# Calculated mean nearest-neighbour distance and density for a set of crystals that contain bismuth

This table gives calculated values of the mean nearest-neighbour distance and density for 8 crystals that contain bismuth. The calculations used PBEsol+U and were carried out in SIESTA.

| crystal | structure | mean nearest-neighbour distance (Å) | density (g/cm³) |
|---|---|---|---|
| Cr2AgBiO8 | I-4 | 1.7957 | 6.1 |
| BiFeO3 | R3c | 2.0510 | 8.4 |
| HfNiBi2O6 | R3 | 2.1142 | 9.5 |
| NiPbBi2O6 | R3 | 2.1439 | 9.4 |
| AgMo2BiO8 | I-4 | 1.9050 | 6.6 |
| NiSnBi2O6 | R3 | 2.1209 | 8.8 |
| CrAgMoBiO8 | I-4 | 1.8451 | 6.4 |
| ScFeBi2O6 | R3 | 2.0864 | 7.9 |

The mean nearest-neighbour distance ranges from 1.7957 Å for Cr2AgBiO8 to 2.1439 Å for NiPbBi2O6. The density and the mean nearest-neighbour distance vary largely in the same direction: a higher density usually coincides with a larger mean nearest-neighbour distance. BiFeO3 and ScFeBi2O6 do not follow the tendency. The density is 8.4 g/cm³ for BiFeO3 and 7.9 g/cm³ for ScFeBi2O6, so higher for BiFeO3, while the mean nearest-neighbour distance of BiFeO3 (2.0510 Å) is smaller than that of ScFeBi2O6 (2.0864 Å).